Crystals of space group P3m1: elastic constant C33, density and elastic constant C13

This table gives calculated elastic constant C33, density and elastic constant C13 for 8 crystals of space group P3m1. The method is SevenNet-l3i5, and the calculations were done in SevenNet.

```
crystal,C33 (GPa),density (g/cm³),C13 (GPa)
Ti2NbMoN4,614.88,6.726,155.1
Zr2HfCN2,382.71,8.955,159.3
TaSi2C3,366.49,6.460,132.5
TiNbCo8Mo2,341.91,9.037,172.0
Al2GaInP4,148.30,3.399,37.0
Zn5Cd3S8,114.45,4.267,42.1
Ga2SbAs,85.05,5.232,26.9
Cd4Hg2TeSe5,67.21,6.074,29.0
```

As a rule here, the elastic constant C13 is higher in crystals whose elastic constant C33 is higher. Compare Ti2NbMoN4 with TiNbCo8Mo2. With 614.88 GPa against 341.91 GPa, Ti2NbMoN4 has the higher elastic constant C33. Its elastic constant C13, however, is lower, at 155.1 GPa against 172.0 GPa. At one end of the elastic constant C33 column stands Ti2NbMoN4 with 614.88 GPa. At the other end stands Cd4Hg2TeSe5 with 67.21 GPa.